The table lists ionisation energy, electron affinity and minimum direct gap for 8 films that contain arsenic, calculated with vdW-DF in SIESTA. The geometries come from an earlier relaxation with PBE.

| crystal | crystal structure | film | ionisation energy (eV) | electron affinity (eV) | minimum direct gap (eV) |
|---|---|---|---|---|---|
| Al5As2N3(100) | I-4m2 | 3.5 Å | 3.75 | 3.368 | 0.38 |
| Al6Ga4Sb5As5(100) | – | 8 Å, Sb at the surface | 4.55 | 3.786 | 0.76 |
| Ga2In3As4P(11-20) | R3m | 8.4 Å | 5.05 | 4.003 | 1.05 |
| Li3As(110) | Fm-3m | 10.8 Å | 3.90 | 2.797 | 1.11 |
| Al3Ga2As5(100) | – | 8 Å, As at the surface | 5.26 | 3.910 | 1.35 |
| AlGa4As5(010) | Cm | 8.2 Å | 5.06 | 3.792 | 1.38 |
| Al6Ga4As5P5(100) | – | 8 Å, P at the surface | 5.44 | 4.014 | 1.43 |
| PbSbAsO6(11-20) | P312 | 7.8 Å | 7.22 | 4.784 | 2.43 |

As minimum direct gap rises, ionisation energy mostly rises too. Against this tendency, the minimum direct gap of Li3As(110) exceeds that of Al6Ga4Sb5As5(100) (1.11 eV against 0.76 eV), while its ionisation energy is lower: 3.90 eV against 4.55 eV. The minimum direct gap is largest for PbSbAsO6(11-20), at 2.43 eV, and smallest for Al5As2N3(100), at 0.38 eV.